This table covers minimum direct gap and effective electron mass for 9 crystals that contain titanium. The numbers come from calculations. They were run in GPAW 26.7.0 with GLLB-SC. The crystal structures were relaxed beforehand with r2SCAN.

| crystal | minimum direct gap (eV) | electron mass (mₑ) |
|---|---|---|
| BaTiO3 (cubic perovskite) | 3.78 | 0.8 |
| BaSrTi2O6 (I4mm) | 3.84 | 0.8 |
| BaSrZrTiO6 (F-43m) | 4.75 | 0.8 |
| Ti2Si3C5 (P3m1) | 2.30 | 0.8 |
| PbTiO3 (Amm2) | 3.76 | 1.0 |
| ZrHfTi2O8 (Cm) | 5.23 | 1.3 |
| ZrTi2GeO8 (Cm) | 5.10 | 1.5 |
| TiSiO4 (P-3m1) | 5.62 | 1.5 |
| TiRuO3 (R3c) | 1.24 | 1.9 |

In this set, the minimum direct gap does not follow the effective electron mass in any clear way.